The table lists the effective electron mass and band gap of 14 crystals of four elements, calculated with PBEsol in Quantum ESPRESSO. All structures used here were relaxed beforehand with PBE. Mean atomic masses are obtained from the formula and are not results of the calculations.

```
crystal     structure  mean atomic mass (u)  electron mass (mₑ)  band gap (eV)
CsRbGeF6        F-43m                 45.00                0.68           5.92
Na2MgC2O6         R-3                 17.30                1.14           4.40
BaSrHf2O6      P4/mmm                 67.79                0.48           3.63
Li2TaPO6           R3                 32.18                1.18           3.32
BaSrTi2O6          Pm                 41.67                0.75           2.17
Hf2SiPbO8       I-4m2                 60.02                0.57           1.91
BaSrTi2O6        P4mm                 41.67                0.61           1.80
Li3LaSeC         P3m1                 41.79                0.70           1.61
Zn2BeTeS2        Imm2                 55.25                0.19           1.19
Zn2GeSnO6          R3                 41.81                0.18           1.12
Sc2InBN4         P3m1                 33.95                0.23           1.04
CsBa2AsCl2      P-6m2                 92.23                0.31           0.98
ZnCdSn2O6          Cm                 51.12                0.17           0.80
ZnPbTeSe         P3m1                119.79                0.31           0.58
```

The effective electron mass mostly increases together with the band gap. Compared with Li3LaSeC, BaSrHf2O6 has a larger band gap (3.63 eV against 1.61 eV) but a smaller effective electron mass (0.48 mₑ against 0.70 mₑ), contrary to the trend.

The effective electron mass is largest for Li2TaPO6 (1.18 mₑ) and smallest for ZnCdSn2O6 (0.17 mₑ). Averaged over the 4 crystals that contain zinc, the effective electron mass is 0.21 mₑ, against 0.66 mₑ for the other crystals. Some of these crystals exist only on paper, and calculations of this kind cannot show whether all of them can be made.